## Computed Debye temperature, elastic constant C12 and density of crystals that contain selenium

We calculated Debye temperature, elastic constant C12 and density for 20 crystals that contain selenium. The method was Stillinger-Weber and the program was LAMMPS 22 Jul 2025. The results are collected in the table below.

```
crystal,structure,elastic Debye temperature (K),C12 (GPa),density (g/cm³)
Zn5SeS4,R3m,306.1,64,4.3
Zn5Se2S3,I-4m2,298.7,54,4.6
Cd2SeS,R3m,288.9,34,5.3
Zn5Se4S,I-4m2,288.5,45,5.0
Zn4TeSe3,P-43m,284.6,55,5.3
Zn5HgSe2S4,P3m1,284.5,61,5.2
Zn5Te2Se3,R3m,279.1,64,5.4
Zn5Hg3SeS7,P3m1,263.1,64,5.8
ZnCdSe2,P-4m2,261.2,32,5.6
ZnCd2Se3,P3m1,259.2,40,5.6
Zn4Te3Se,I-42m,239.4,51,5.6
Zn3Hg2Se3S2,R3m,238.4,50,6.3
Cd4HgSe5,I-4m2,233.4,28,6.2
Zn2CdHgSe4,R3m,232.0,45,6.3
Zn5Te4Se,R3m,231.2,46,5.6
Zn6CdTe5Se2,R3m,230.3,44,5.6
Cd4Te2SeS,R3m,225.0,31,5.7
Cd3Hg3Se5S,P3m1,212.5,37,6.9
Cd2Hg2Te3Se,P3m1,168.3,34,7.0
ZnHg7Te5Se3,R3m,153.4,37,7.9
```

For the Debye temperature, the two ends of the range are Zn5SeS4 and ZnHg7Te5Se3. Zn5SeS4 sits at the top with 306.1 K, and ZnHg7Te5Se3 sits at the bottom with 153.4 K. Most crystals with a higher Debye temperature have a lower density. This is a tendency, not a strict rule. Not every pair fits. Compare Zn5Hg3SeS7 (Debye temperature 263.1 K, density 5.8 g/cm³) with Zn5Te4Se (Debye temperature 231.2 K, density 5.6 g/cm³). The Debye temperature is higher for Zn5Hg3SeS7, and yet the density is higher. Of the crystals in the table, 8 contain mercury. These have a mean Debye temperature of 223.2 K. The other crystals have a mean of 266.0 K.